Below are band gaps of 6 crystals that contain germanium, calculated with HSEsol using VASP 6.6.1. Relaxation was done separately, with PBEsol. Mean atomic mass comes straight from the formula, not from the calculations.

```
crystal      structure  band gap (eV)  mean atomic mass (u)
TiGe3O8           P3m1            5.1                 32.81
TiGeO4         P-42_1m            3.1                 30.75
Si7Ge3             R3m            1.0                 41.45
Ca12Si3GeO4       Pmm2            0.6                 35.09
GeSb2Te4         I-4m2            0.0                118.08
GeTe         NiAs type            0.0                100.11
```

The mean atomic mass and the band gap tend to move in opposite directions: higher mean atomic mass, smaller band gap. TiGe3O8 breaks the pattern relative to TiGeO4, with a higher mean atomic mass (32.81 u vs 30.75 u) but a larger band gap (5.1 eV vs 3.1 eV). The band gap averages 2.9 eV over the 3 crystals that contain oxygen and 0.3 eV over the rest.